Formation energy, mean nearest-neighbour distance and density in a set of crystals of space group C2/m

Below you'll find formation energy, mean nearest-neighbour distance and density of 7 crystals of space group C2/m, as calculated with LDA in SIESTA. The column for mean atomic mass doesn't depend on the calculations at all, only on the formula.

```
crystal	formation energy (eV/atom)	mean atomic mass (u)	mean nearest-neighbour distance (Å)	density (g/cm³)
YSc4N5	-2.493	33.88	2.2025	4.870
TaWSe2S2	-0.791	97.81	2.4638	8.635
Sc2Sn2O7	-2.670	39.94	1.9722	4.708
HfNb3O8	-3.284	48.77	2.0228	6.942
AlBP2	-0.060	24.93	1.9952	2.899
SbAsTe2S	-0.143	96.79	2.7013	6.104
YSc2AlN4	-2.162	32.73	2.1764	4.879
```

There is a tendency for mean atomic mass and density to rise together: where the mean atomic mass is higher, the density is usually higher too. Not every crystal follows the trend. For Sc2Sn2O7 the mean atomic mass is 39.94 u, higher than the 32.73 u of YSc2AlN4, and still its density (4.708 g/cm³) is lower than that of YSc2AlN4 (4.879 g/cm³). Although its atoms are heavier, Sc2Sn2O7 is less dense than YSc2AlN4, because they take up more room: 14.09 Å³ per atom against 11.14 Å³. Density is mean atomic mass over volume per atom, so the extra space outweighs the extra mass. The highest density in the table belongs to TaWSe2S2 at 8.635 g/cm³, and the lowest to AlBP2 at 2.899 g/cm³.